Crystals of three elements: calculated density and volume per atom

We calculate the density and volume per atom of 10 crystals of three elements with PBEsol, using VASP, and collect the results in the table below. The column with the mean atomic mass follows from the formula and does not depend on the calculations.

```
crystal	density (g/cm³)	mean atomic mass (u)	volume per atom (Å³)
Au5PdSn6 (P-3m1)	11.4	150.3	22.0
Ru4Ge3Pb (R3)	11.3	103.7	15.3
TaNi6W (P-6m2)	12.7	89.6	11.7
Lu2ZnS4 (spinel)	5.9	77.7	21.8
Sr3SbCl3 (Pm-3m)	3.4	70.1	34.3
Cd2BrCl3 (P-6m2)	3.8	68.5	30.1
Mg3CdSe4 (Amm2)	3.7	62.7	27.9
Ta3Al3N8 (Pm)	6.6	52.6	13.3
CoRuSi4 (R-3m)	5.5	45.4	13.6
BaCaO4 (Cmmm)	4.7	40.2	14.2
```

The density and the volume per atom mostly move in opposite directions: where the density is higher, the volume per atom is usually smaller. Compare Au5PdSn6 and CoRuSi4: the density is 11.4 g/cm³ for Au5PdSn6 and 5.5 g/cm³ for CoRuSi4, while the volume per atom is 22.0 Å³ and 13.6 Å³. So Au5PdSn6 has the higher density but a larger volume per atom. The mean atomic mass decides the comparison here. It reaches 150.3 u in Au5PdSn6 but only 45.4 u in CoRuSi4, so Au5PdSn6 ends up denser even with its larger volume per atom. TaNi6W has the highest density in the table, 12.7 g/cm³, and Sr3SbCl3 has the lowest, 3.4 g/cm³.